Below are calculated effective electron mass and minimum direct gap for 17 crystals that contain tantalum. Method: PBE, program: VASP. The crystal structures were relaxed with PBEsol beforehand.

```
crystal,electron mass (mₑ),minimum direct gap (eV)
LaTaSn2O6 (Pmm2),0.4,1.3
CsLiTa2O6 (Fm-3m),0.4,2.1
Na2TaNbO6 (P4/m),0.4,2.3
Li2TaNbO6 (P4/m),0.5,2.4
NaLiTa2O6 (Pmm2),0.5,2.4
KLiTa2O6 (Pmm2),0.5,2.3
TaSbO5 (Pm),0.5,2.1
Ba2TaBiO6 (R-3),0.5,2.5
KLiTa2O6 (R32),0.5,2.6
Sr2LaTaO6 (Pmm2),0.5,2.8
BaTaSbO6 (P312),0.6,2.8
Ca2LaTaO6 (Pmm2),0.6,2.7
Sr2ScTaO6 (C2/c),0.7,3.5
ScTaO4 (C2/m),0.9,4.1
MgHfTa2O8 (P2),1.3,4.0
LaYTa2O8 (C2),1.4,4.1
MgTa2SiO8 (P2),1.7,3.7
```

On the whole, effective electron mass goes up with minimum direct gap: where the minimum direct gap is larger, the effective electron mass tends to be larger too. ScTaO4 and MgTa2SiO8 go against this. ScTaO4 has the larger minimum direct gap of the two (4.1 eV against 3.7 eV), yet its effective electron mass is smaller: 0.9 mₑ against 1.7 mₑ.